# Table of minimum direct gaps for crystals that contain yttrium

For 10 crystals that contain yttrium, the minimum direct gaps were calculated with revPBE in Quantum ESPRESSO and are given in the table. Structures had been relaxed with PBE before these calculations. Unlike the other columns, the mean atomic mass needs no calculation beyond the formula.

<table>
<tr><th>crystal</th><th>structure</th><th>minimum direct gap (eV)</th><th>mean atomic mass (u)</th></tr>
<tr><td>Y2ZrS2N2</td><td>P-6m2</td><td>0.96</td><td>52</td></tr>
<tr><td>Y2TeS2</td><td>I4_1md</td><td>1.92</td><td>74</td></tr>
<tr><td>LaYAl2O6</td><td>I-42m</td><td>3.77</td><td>38</td></tr>
<tr><td>Y2O3</td><td>P-3m1</td><td>4.55</td><td>45</td></tr>
<tr><td>LaYSc2O6</td><td>Pm</td><td>3.59</td><td>41</td></tr>
<tr><td>YScO3</td><td>R3c</td><td>4.65</td><td>36</td></tr>
<tr><td>LuY2Ni3Sb3</td><td>P3m1</td><td>0.96</td><td>99</td></tr>
<tr><td>YNbO4</td><td>P-4m2</td><td>2.12</td><td>41</td></tr>
<tr><td>LaY2ScO6</td><td>R3</td><td>4.47</td><td>46</td></tr>
<tr><td>La2YAl3O9</td><td>Cmmm</td><td>3.57</td><td>39</td></tr>
</table>

Averaged over the 7 crystals that contain oxygen, the minimum direct gap is 3.82 eV. For the remaining crystals it is 1.28 eV. The tendency is clear but not strict: a larger minimum direct gap usually means a lower mean atomic mass. Y2O3 and La2YAl3O9 do not fit. The minimum direct gap is larger for Y2O3 (4.55 eV against 3.57 eV), while the mean atomic mass of Y2O3 is higher (45 u against 39 u).